This table records the density of states near the Fermi level and mean nearest-neighbour distance obtained for 8 crystals that contain tellurium. All values were calculated with r2SCAN in VASP 6.6.1.

```
crystal            DOS within 0.2 eV of the Fermi level (states/eV per atom)  mean nearest-neighbour distance (Å)
Cd4PbTe5 (C2/m)                                                         0.05                                 3.04
ZnPbTe2 (R-3m)                                                          0.11                                 2.99
ScTe (P6_3/mmc)                                                         0.57                                 2.92
AlAuTe2 (P-3m1)                                                         0.33                                 2.88
ZnPbTeS (P4/mmm)                                                        0.28                                 2.87
Ba2CuTeSe6 (I4/m)                                                       0.23                                 2.72
GaAgTeSe (Cm)                                                           0.36                                 2.62
VPdTe2S2 (P2/m)                                                         0.60                                 2.45
```

Of all entries, the density of states near the Fermi level of VPdTe2S2 was highest (0.60 states/eV per atom), and that of Cd4PbTe5 was lowest (0.05 states/eV per atom). Density of states near the Fermi level and mean nearest-neighbour distance tended to move in opposite directions: where the density of states near the Fermi level was higher, the mean nearest-neighbour distance was mostly smaller. Against this tendency, the mean nearest-neighbour distance of ScTe (2.92 Å) was larger than that of Ba2CuTeSe6 (2.72 Å), even though its density of states near the Fermi level was higher (0.57 states/eV per atom against 0.23 states/eV per atom).